This table covers 15 point defects in crystals that contain tungsten. For each crystal it gives substitution energy, distance to the site's neighbours and change in volume per atom. The values come from r2SCAN+rVV10 calculations run in the unnamed code.

```
crystal     crystal structure                                                               defect  substitution energy (eV)  mean distance to neighbours (Å)  change in volume (%)
TaWO4                 P-42_1m                                            N-doped, cell of 24 atoms                      2.96                            2.003                  0.09
W2C                     P-31m                                           Mo-doped, cell of 27 atoms                     -0.24                            2.111                 -0.01
WO3                    P4/nmm                                            Y-doped, cell of 32 atoms                      3.74                            2.154                  5.27
WN                    WC type                                            B-doped, cell of 36 atoms                     -1.35                            2.194                  0.45
WMo3Te5S3                  Cm                                            P-doped, cell of 24 atoms                      1.54                            2.384                 -0.98
WMo3Te4S4                P3m1                                            P-doped, cell of 48 atoms                      1.42                            2.448                 -0.40
WMoTe2S2                P-6m2  P-doped, −1.6% biaxial strain in the (0001) plane, cell of 24 atoms                      1.33                            2.451                 -1.13
WMoTeSe3                   Cm                                           As-doped, cell of 24 atoms                      1.49                            2.506                 -0.83
WS2                       R3m                                           Cl-doped, cell of 48 atoms                      1.70                            2.517                  0.00
NbW3Se8                 P-6m2                                           As-doped, cell of 36 atoms                      1.58                            2.531                 -0.37
WSi2                   P6_222                                           Nb-doped, cell of 27 atoms                     -0.98                            2.629                  0.85
WSe2                 P6_3/mmc                                           Lu-doped, cell of 24 atoms                     -0.19                            2.664                  3.18
ReW3SeS7                 P3m1                                           Te-doped, cell of 36 atoms                      1.61                            2.709                  2.02
W3MoTe4Se4                 Pm                                           Ta-doped, cell of 24 atoms                     -0.84                            2.715                 -0.69
WMoS4                   P-6m2                                            I-doped, cell of 24 atoms                      2.56                            2.807                  3.11
```

The largest distance to the site's neighbours in the table is that of I-doped WMoS4, 2.807 Å. The smallest is that of N-doped TaWO4, 2.003 Å. Knowing the change in volume per atom of a crystal in this table says little about its distance to the site's neighbours. The 5 crystals that contain selenium have a mean distance to the site's neighbours of 2.625 Å. The other crystals have a mean distance to the site's neighbours of 2.370 Å.

The workflow treats the defects as neutral. The reference for exchanged atoms is the pure elements.